## Crystals that contain oxygen: band gaps

For 6 crystals that contain oxygen, we calculated band gaps with LDA, using SIESTA. The results are given in the following table. The geometries were taken from an earlier relaxation with r2SCAN+rVV10. Unlike the other columns, the mean atomic mass is taken from the formula and not from the calculations.

```
crystal           band gap (eV)  mean atomic mass (u)
MgZrGe2O5 (P3m1)          0.868                 37.86
MoO3 (Cmcm)               0.000                 35.99
SnPb3O6 (R3)              1.770                 83.63
SiPb5O8 (P-1)             2.055                 85.15
Hg2MoO4 (C2/c)            1.610                 80.16
CaZnSn2O4 (P4mm)          1.487                 50.86
```

At the upper end of the band gap column stands SiPb5O8 with 2.055 eV. At the lower end stands MoO3 with 0.000 eV. The order of the crystals by band gap matches their order by mean atomic mass exactly. The band gaps from LDA are generally somewhat smaller than measured band gaps.